**Results for films with (10-10) faces: minimum direct gap and electron affinity**

We ran r2SCAN+rVV10 calculations in VASP for 11 films with (10-10) faces, and the table shows the resulting minimum direct gap and electron affinity. The structures used here were relaxed beforehand with PBE.

| crystal | crystal structure | film | minimum direct gap (eV) | electron affinity (eV) |
|---|---|---|---|---|
| SiC(10-10) | wurtzite | 13.4 Å, H-capped | 3.3 | 2.157 |
| Y2Sc4Al3N9(10-10) | – | 8 Å, Y at the surface | 0.7 | 2.522 |
| AlN(10-10) | P6_3/mmc | 14.3 Å | 2.1 | 2.668 |
| Lu2Sc4Al3N9(10-10) | – | 8 Å, Lu at the surface | 0.7 | 2.876 |
| Sc2AlN3(10-10) | – | 8 Å, Sc at the surface | 1.1 | 3.033 |
| SiGe3(10-10) | P6_3mc | 10.4 Å, H-capped | 1.0 | 3.613 |
| MgS(10-10) | P6_3mc | 7.0 Å | 3.4 | 3.668 |
| CdTe(10-10) | wurtzite | 8.1 Å | 1.7 | 3.880 |
| GaN(10-10) | wurtzite | 11.2 Å | 1.8 | 4.166 |
| InP(10-10) | wurtzite | 14.6 Å | 1.2 | 4.228 |
| Sc4Al3Ga2N9(10-10) | – | 8 Å, Ga at the surface | 0.3 | 5.215 |

Of all entries, Sc4Al3Ga2N9(10-10) has the smallest minimum direct gap and MgS(10-10) the largest, at 0.3 eV and 3.4 eV respectively. In this table, electron affinity and minimum direct gap do not appear to be related in any clear way. Grouping the rows helps here: the crystals that contain scandium, 4 in all, have a mean minimum direct gap of 0.7 eV, and the others have a mean of 2.1 eV. With an electron affinity of 3.613 eV for SiGe3(10-10) and 3.668 eV for MgS(10-10), the two are almost equal in electron affinity. Their minimum direct gap values, 1.0 eV and 3.4 eV, are not.